To get a feel for how such data can be read, we start from a table of 9 crystals of space group I4/mmm. Their formation energy and mean nearest-neighbour distance were calculated with PBE in the unnamed code. The values of mean atomic mass are not outcomes of the calculations but follow from the formula of each crystal.

| crystal | formation energy (eV/atom) | mean atomic mass (u) | mean nearest-neighbour distance (Å) |
|---|---|---|---|
| Sr4Ti3O10 | -3.106 | 38.47 | 2.121 |
| Cs2RbF3 | -2.635 | 68.05 | 2.917 |
| PrPd2Sb2 | -0.774 | 119.45 | 2.833 |
| CeCu2Ge2 | -0.501 | 82.49 | 2.604 |
| Ba3SrAg8As8 | -0.491 | 98.10 | 2.822 |
| Cd6SnSe7 | -0.477 | 96.14 | 2.845 |
| Sr2Cu6P5 | -0.466 | 54.72 | 2.504 |
| Ge6SnSe7 | -0.233 | 79.09 | 2.706 |
| TaBe12 | -0.140 | 22.24 | 2.161 |

The mean atomic mass and the mean nearest-neighbour distance generally go up together here: where the mean atomic mass is higher, the mean nearest-neighbour distance is usually larger too. Not every pair follows the trend, however. Ba3SrAg8As8 has a higher mean atomic mass than Cs2RbF3, with 98.10 u compared with 68.05 u, but its mean nearest-neighbour distance of 2.822 Å is smaller than the 2.917 Å of Cs2RbF3. Reading down the column, we find that the mean nearest-neighbour distance is largest for Cs2RbF3, at 2.917 Å, and smallest for Sr4Ti3O10, at 2.121 Å.